## Screening of crystals of space group Immm: volume per atom, density, Debye temperature and Poisson's ratio

The 11 crystals of space group Immm considered here were each calculated with PET-MAD-S 1.6, using UPET, and their volume per atom, density, Debye temperature and Poisson's ratio are collected in the table.

```
crystal,volume per atom (Å³),density (g/cm³),elastic Debye temperature (K),Poisson's ratio
NbVB4,8.566,6.044,930.64,0.145
MgHfB4,9.741,6.990,690.81,0.161
W3MoSi8,13.312,9.066,607.15,0.162
Hf3CN2,11.935,13.345,493.69,0.218
Y2AlN3,12.734,5.364,635.85,0.236
Ta2VC3,10.428,11.912,552.44,0.237
Na9SbP2,22.393,2.414,299.89,0.240
ZrTi2N3,10.483,6.045,734.47,0.251
HfTa2C3,11.483,13.892,474.42,0.253
NbMo3,16.262,9.720,382.31,0.291
Cs3BrCl2,44.653,3.406,125.69,0.299
```

Cs3BrCl2 shows the highest Poisson's ratio in the set, 0.299, while the lowest Poisson's ratio, 0.145, is found for NbVB4. The data suggest an inverse tendency: where the Poisson's ratio is higher, the Debye temperature is usually lower.

ZrTi2N3 and Hf3CN2 go against this tendency. ZrTi2N3 has the higher Poisson's ratio of the two (0.251 against 0.218). Yet its Debye temperature is higher: 734.47 K against 493.69 K. The comparison of HfTa2C3 with Na9SbP2 gives a further exception. With 0.253, the Poisson's ratio of HfTa2C3 is higher than the 0.240 of Na9SbP2, whereas the Debye temperature of HfTa2C3, at 474.42 K, is higher than that of Na9SbP2, at 299.89 K. A comparison of Y2AlN3 and Na9SbP2 shows that a nearly equal Poisson's ratio (0.236, 0.240) can go with a clearly different Debye temperature (635.85 K, 299.89 K).